### Crystals that contain oxygen: density and mean nearest-neighbour distance

The table below lists the density and mean nearest-neighbour distance of 14 crystals that contain oxygen, calculated with CHGNet 0.3.0 in the chgnet package. From the formula alone follows the mean atomic mass, so this column is not a calculated result.

| crystal | structure | mean atomic mass (u) | density (g/cm³) | mean nearest-neighbour distance (Å) |
|---|---|---|---|---|
| IrWO4 | I4_1md | 73.34 | 10.53 | 2.011 |
| HfVO4 | R-3m | 48.90 | 8.07 | 2.077 |
| ZnWO4 | P2/c | 52.20 | 7.50 | 1.918 |
| LiLa2FeO6 | R-3 | 43.66 | 6.16 | 2.012 |
| GeO2 | Pbcn | 34.88 | 6.08 | 1.902 |
| Hf2TiVO8 | Cm | 48.65 | 6.03 | 1.911 |
| Ga3O4 | Fd-3m | 39.02 | 5.72 | 2.043 |
| ZnSeO4 | P2/c | 34.72 | 5.45 | 1.812 |
| MgCdSn4O6 | P3m1 | 58.96 | 5.35 | 2.182 |
| TiGeO4 | Cmmm | 30.75 | 5.01 | 1.931 |
| ZrTi2NbO8 | C2/m | 33.99 | 4.79 | 2.015 |
| Ti6O | P-31m | 43.31 | 4.63 | 2.088 |
| ZrO2 | I4_1/amd | 41.07 | 4.58 | 2.100 |
| TiO2 | P4_2/mnm | 26.62 | 4.13 | 1.965 |

For density, the extremes are IrWO4 with 10.53 g/cm³ and TiO2 with 4.13 g/cm³. Crystals with a higher density mostly have a higher mean atomic mass as well. One case against the tendency: LiLa2FeO6, with a higher density than MgCdSn4O6 (6.16 g/cm³ against 5.35 g/cm³), has a mean atomic mass of 43.66 u, which is lower than the 58.96 u of MgCdSn4O6. Why is MgCdSn4O6 less dense than LiLa2FeO6 despite heavier atoms? Each atom of MgCdSn4O6 takes up 18.3 Å³, against 11.8 Å³ in LiLa2FeO6, and that accounts for the difference. With almost equal density, 5.45 g/cm³ for ZnSeO4 and 5.35 g/cm³ for MgCdSn4O6, the two differ clearly in mean atomic mass: 34.72 u against 58.96 u.